This table holds calculated values, not measured ones: the change in volume per atom and distance to the site's neighbours of 14 point defects in crystals that contain carbon, obtained with SevenNet-l3i5 in SevenNet.

```
crystal,crystal structure,defect,change in volume (%),mean distance to neighbours (Å)
C,diamond,"N-doped, cell of 54 atoms",-0.147,1.58
SiC,P3m1,20% P,-1.798,1.86
Al2CO,P-6m2,"Ti-doped, cell of 32 atoms",1.830,2.09
Si5C,P3m1,"Co-doped, cell of 24 atoms",-1.784,2.17
Ti3Nb2CN4,C2/m,11.1% Hf,1.518,2.20
HfTi3C2N2,P4/mmm,"Ru-doped, cell of 32 atoms",-0.136,2.21
Ti4C3N,Pm-3m,"O-doped, cell of 32 atoms",-0.450,2.21
HfTa2C3,P-3m1,"W-doped, cell of 24 atoms",-1.456,2.23
WSiC2,R3m,25% P,11.907,2.25
Si4SnC5,P3m1,"As-doped, cell of 40 atoms",2.965,2.27
Hf4TiC5,R-3m,20% B,2.152,2.33
Si4GeC3,P-43m,"Sb-doped, cell of 32 atoms",8.125,2.54
NaC,I4_1/acd,6.25% Sr,2.895,2.75
Ta2Nb2CN3,P3m1,25% Bi,10.926,3.05
```

The distance to the site's neighbours ranges from 1.58 Å for N-doped C to 3.05 Å for Ta2Nb2CN3 with 25% Bi. On the whole, the distance to the site's neighbours is larger where the change in volume per atom is larger, though not in every case. The tendency does not hold for Ti-doped Al2CO and W-doped HfTa2C3. The change in volume per atom of Ti-doped Al2CO is 1.830 % and that of W-doped HfTa2C3 is −1.456 %, but the distance to the site's neighbours of Ti-doped Al2CO, 2.09 Å, is smaller than the 2.23 Å of W-doped HfTa2C3.